Results for films with (110) faces: surface energy, density of states near the Fermi level and work function

Listed are 10 films with (110) faces with their surface energy, density of states near the Fermi level and work function, as calculated in VASP 6.6.1 with PBEsol.

| crystal | crystal structure | film | surface energy (J/m²) | DOS within 0.2 eV of the Fermi level (states/eV per atom) | work function (eV) |
|---|---|---|---|---|---|
| ZrSi2(110) | Cmcm | 10.7 Å | 2.048 | 0.36 | 3.17 |
| CoPd(110) | Pmmm | 8.5 Å | 1.858 | 1.00 | 5.08 |
| VWGe4(110) | C2/m | 6.1 Å | 1.836 | 0.56 | 4.73 |
| CoNi(110) | P4/mmm | 8.6 Å | 2.801 | 1.33 | 4.89 |
| TiAg2Au(110) | P4/mmm | 9.5 Å | 1.146 | 0.71 | 4.54 |
| TaVRu2(110) | P4/mmm | 4.1 Å | 2.844 | 1.26 | 4.56 |
| NiCu3Ru(110) | I4mm | 5.3 Å | 2.270 | 1.21 | 4.92 |
| LiMg2Pt(110) | Heusler | 11.3 Å | 1.098 | 0.40 | 3.87 |
| TiAl2Cu(110) | P4/mmm | 6.0 Å | 1.631 | 0.79 | 4.31 |
| Ti2AlRu(110) | P4/mmm | 8.8 Å | 2.018 | 0.91 | 4.55 |

The highest density of states near the Fermi level was found for CoNi(110), at 1.33 states/eV per atom. The lowest density of states near the Fermi level was that of ZrSi2(110), at 0.36 states/eV per atom. Where the work function was larger, the density of states near the Fermi level was mostly higher too. CoPd(110) and CoNi(110) did not fit the tendency. CoPd(110) had the larger work function, 5.08 eV against 4.89 eV, and still the lower density of states near the Fermi level, 1.00 states/eV per atom against 1.33 states/eV per atom. The work function was almost equal for TiAg2Au(110) and TaVRu2(110), at 4.54 eV and 4.56 eV, while the density of states near the Fermi level differed clearly, at 0.71 states/eV per atom and 1.26 states/eV per atom. Averaged over the 3 crystals that contain ruthenium, the density of states near the Fermi level was 1.13 states/eV per atom. For the rest it was 0.74 states/eV per atom.